You'll find 8 point defects in crystals that contain antimony listed below together with their defect formation energy, maximum shift of a host atom and outward shift of the neighbours, each calculated with PBE using VASP 6.6.1.

```
crystal,crystal structure,defect,defect formation energy (eV),max. shift of a host atom (Å),mean outward shift of neighbours (Å)
Bi3SbTe6,–,"Sb-on-Bi antisite (site 3 of 3), sheet, cell of 20 atoms",0.3,0.082,-0.1
BiSbTe3,–,"Bi-on-Te antisite (next to 3 Bi and 3 Sb), sheet, cell of 20 atoms",1.4,0.089,0.0
GeSb2Te4,R-3m,"Te-on-Ge antisite, cell of 28 atoms",0.2,0.113,0.1
BiSbTe2Se,–,"Bi-on-Se antisite, sheet, cell of 20 atoms",1.9,0.192,0.1
Bi2Sb2Te3Se3,–,"Te vacancy (next to 3 Sb), sheet, cell of 19 atoms",1.2,0.239,-0.1
GaInSbP,P3m1,"Sb-on-P antisite, −2.4% biaxial strain in the (0001) plane, cell of 36 atoms",0.7,0.241,0.2
GaInSbAs,P3m1,"Ga vacancy (next to 4 As), cell of 31 atoms",2.5,0.510,-0.1
Al2SbAs,R3m,"As vacancy, cell of 27 atoms",3.7,0.965,-0.2
```

There is a general tendency for the maximum shift of a host atom to be larger where the defect formation energy is higher. The Bi-on-Te antisite in BiSbTe3 has a higher defect formation energy than the Sb-on-P antisite in GaInSbP (1.4 eV against 0.7 eV), but its maximum shift of a host atom, 0.089 Å, is smaller than that of the Sb-on-P antisite in GaInSbP, 0.241 Å. The defect formation energy is highest for the As vacancy in Al2SbAs, at 3.7 eV, and lowest for the Te-on-Ge antisite in GeSb2Te4, at 0.2 eV. The mean defect formation energy is 1.0 eV for the 5 crystals that contain tellurium and 2.3 eV for all the others. All defects here are neutral, with energies given for exchange of atoms with the pure elements.